**Computed volume per atom and formation energy for a set of crystals that contain lead**

This table lists 9 crystals that contain lead together with their volume per atom and formation energy, each computed with SevenNet-l3i5 as implemented in SevenNet.

\begin{tabular}{lrrr}
\hline
crystal & structure & volume per atom (Å³) & formation energy (eV/atom) \\
\hline
ScTaPb2O6 & Fm-3m & 13.8 & -2.353 \\
SiPbC2 & P3m1 & 14.2 & 0.844 \\
ZrNbPb2O6 & Fm-3m & 14.4 & -2.152 \\
HfPbO3 & P4mm & 14.5 & -2.569 \\
CaZr2PbO6 & P4/mmm & 14.7 & -2.718 \\
Sn3PbS4 & Pm-3m & 25.4 & -0.439 \\
Si5Sn2Pb & Pm & 27.1 & 0.270 \\
SnPbSeS & P4/mmm & 27.4 & -0.481 \\
Pb4TeSe2S & P2\_1/m & 30.6 & -0.516 \\
\hline
\end{tabular}

Values of the volume per atom range from 13.8 Å³ for ScTaPb2O6 to 30.6 Å³ for Pb4TeSe2S. For the crystals listed, knowledge of the formation energy gives little indication of the volume per atom. A mean volume per atom of 27.8 Å³ is obtained for the 3 crystals that contain sulfur, as opposed to 16.4 Å³ for the rest of the set.